# A table of crystals of two elements with their formation energies

We calculated the formation energies of 10 crystals of two elements with r2SCAN in VASP 6.6.1, and the table collects the results. The mean atomic mass was obtained from the chemical formula rather than from the calculations.

| crystal | structure | mean atomic mass (u) | formation energy (eV/atom) |
|---|---|---|---|
| SiO2 | P6_322 | 20.03 | -3.047 |
| CaF2 | Pmc2_1 | 26.02 | -4.056 |
| Mn5C2 | C2/c | 42.67 | 0.215 |
| FeNi | CsCl type | 57.27 | 0.037 |
| SiGe5 | I-4m2 | 65.21 | 0.007 |
| Y2Zn17 | R-3m | 67.86 | -0.281 |
| RhRu11 | Amm2 | 101.22 | -0.006 |
| W3As4 | I4/mmm | 121.60 | 0.221 |
| CuPt | WC type | 129.31 | -0.164 |
| InAu | NiAs type | 155.89 | -0.280 |

The highest formation energy belongs to W3As4, at 0.221 eV/atom. The lowest belongs to CaF2, at -4.056 eV/atom. Knowing the formation energy of a crystal in this table says little about its mean atomic mass. Although the formation energy of Y2Zn17 (-0.281 eV/atom) is close to that of InAu (-0.280 eV/atom), their mean atomic masses differ clearly: 67.86 u against 155.89 u.